Each row gives the electron affinity and band gap of one of 15 films that contain aluminium, as calculated with PBE+D3(BJ) in VASP 6.6.1. Before these calculations, each structure was relaxed with PBE.

```
crystal            crystal structure    film  electron affinity (eV)  band gap (eV)
Al2InP3(100)                  Cmc2_1  17.9 Å                     3.9          1.693
AlAs(10-10)                 wurtzite  14.0 Å                     3.8          1.483
AlGa2P3(010)                    Imm2  11.7 Å                     4.3          1.179
Al5As2P3(11-20)                  R3m   4.0 Å                     3.7          2.125
Al2AsP(11-20)                   P3m1  11.9 Å                     3.9          1.607
AlGa2SbAs2(11-20)               P3m1   4.2 Å                     3.8          1.440
Al2GaAs3(100)                   Imm2   6.1 Å                     4.9          0.347
GaAlAs2(11-20)                   R3m   4.1 Å                     3.7          1.739
AlInO3(001)                     C2/m   5.9 Å                     5.4          1.030
LaAlO3(100)                   I4/mcm   8.1 Å                     2.4          3.673
Al4AsP3(11-20)                   R3m   9.8 Å                     4.6          0.941
AlN(10-10)                  P6_3/mmc   8.6 Å                     3.0          1.768
AlCuTe2(110)                   I-42d   8.6 Å                     4.0          0.992
AlAgSeS(010)                      Cc   4.2 Å                     3.5          2.718
AlCuH4(100)                     Cmmm   5.9 Å                     4.1          0.625
```

Crystals with a larger band gap mostly have a smaller electron affinity. AlInO3(001) goes against this: its band gap is larger than that of AlCuH4(100) (1.030 eV against 0.625 eV), yet its electron affinity is larger (5.4 eV against 4.1 eV).